Calculated with PBE+D4 in CP2K 2026.2, the shear modulus, volume per atom and Poisson's ratio of 13 crystals of two elements are listed here. The mean atomic mass is not a calculated result but follows from the formula.

```
crystal             shear modulus (GPa)  volume per atom (Å³)  Poisson's ratio  mean atomic mass (u)
CuSe (zinc blende)                 9.33                  20.3            0.443                    71
CdTe (zinc blende)                12.53                  35.1            0.357                   120
InBi (Pmmn)                       18.52                  29.7            0.330                   162
GaSb (zinc blende)                21.98                  28.9            0.291                    96
ZnAu (CsCl type)                  24.52                  15.5            0.415                   131
As2Se3 (C2/m)                     25.07                  23.1            0.201                    77
As2Te3 (C2/m)                     25.20                  28.1            0.210                   107
InAs (Immm)                       28.00                  23.0            0.322                    95
AlSb (zinc blende)                30.12                  29.2            0.264                    74
InP (zinc blende)                 31.06                  25.8            0.295                    73
InN (rock salt)                  102.11                  12.9            0.248                    64
SiC (R-3m)                       170.81                  10.9            0.165                    20
SiC (wurtzite)                   194.63                  10.3            0.159                    20
```

Broadly, shear modulus falls as Poisson's ratio rises. InP and As2Se3 go against this tendency. The Poisson's ratio of InP is 0.295 and that of As2Se3 is 0.201, but the shear modulus of InP, 31.06 GPa, is higher than that of As2Se3, 25.07 GPa. The highest shear modulus is that of SiC (wurtzite), at 194.63 GPa, and the lowest is that of CuSe, at 9.33 GPa.